The table lists ionisation energy, minimum direct gap and electron affinity for 6 films with (0001) faces. All values were calculated with PBE0@PBE in GPAW 26.7.0. The calculations start from structures already relaxed with PBEsol.

\begin{tabular}{lrrrrr}
\hline
crystal & crystal structure & film & ionisation energy (eV) & minimum direct gap (eV) & electron affinity (eV) \\
\hline
In2S3(0001) & R-3c & 8.8 Å & 7.8 & 3.4 & 4.4 \\
Rh2O3(0001) & R-3c & 9.2 Å & 6.4 & 2.5 & 4.0 \\
GaInO3(0001) & R-3 & 4.7 Å & 7.0 & 3.7 & 3.3 \\
Ga2O3(0001) & R-3c & 6.7 Å & 8.9 & 5.7 & 3.2 \\
AlGaO3(0001) & R-3 & 8.8 Å & 8.3 & 6.3 & 2.1 \\
Al2O3(0001) & R-3c & 13.0 Å & 8.3 & 7.3 & 1.0 \\
\hline
\end{tabular}

At the top of the range in minimum direct gap stands Al2O3(0001) with 7.3 eV. At the bottom stands Rh2O3(0001) with 2.5 eV. As a rule, the entries with a larger electron affinity are those with a smaller minimum direct gap. Compare In2S3(0001) with Rh2O3(0001). In2S3(0001) has the larger electron affinity, 4.4 eV against 4.0 eV, and still its minimum direct gap of 3.4 eV is larger than the 2.5 eV of Rh2O3(0001).